This table collects calculated density of states near the Fermi level and net spin moment per atom for 8 crystals of space group P4/mmm. The calculations were carried out in CP2K with PBE. The crystal structures had already been relaxed with PBEsol before these calculations were done. Unlike the other columns, the mean atomic mass comes straight from the formula rather than from the calculations.

| crystal | DOS within 0.2 eV of the Fermi level (states/eV per atom) | mean atomic mass (u) | net moment per atom (μB) |
|---|---|---|---|
| La2ScRuO6 | 0.29 | 52 | 0.08 |
| Fe2Ni3Ru | 0.82 | 65 | 1.21 |
| Fe3Co2Pt | 0.67 | 80 | 2.03 |
| Nb2CrFe | 0.73 | 73 | 0.11 |
| Fe6NiPt | 0.84 | 74 | 2.17 |
| La2NiSnO6 | 0.10 | 55 | 0.17 |
| Fe6AuPt | 0.96 | 91 | 2.06 |
| MnAl2Ir | 0.50 | 75 | 0.41 |

The net spin moment per atom ranges from 0.08 μB for La2ScRuO6 up to 2.17 μB for Fe6NiPt. On the whole, crystals with a larger net spin moment per atom also have a higher density of states near the Fermi level, although the pattern is not perfect. MnAl2Ir goes against this. Its net spin moment per atom is larger than that of Nb2CrFe (0.41 μB against 0.11 μB), yet its density of states near the Fermi level is lower (0.50 states/eV per atom against 0.73 states/eV per atom). For the 3 crystals that contain platinum, the average net spin moment per atom comes to 2.09 μB, against 0.40 μB for the remaining crystals.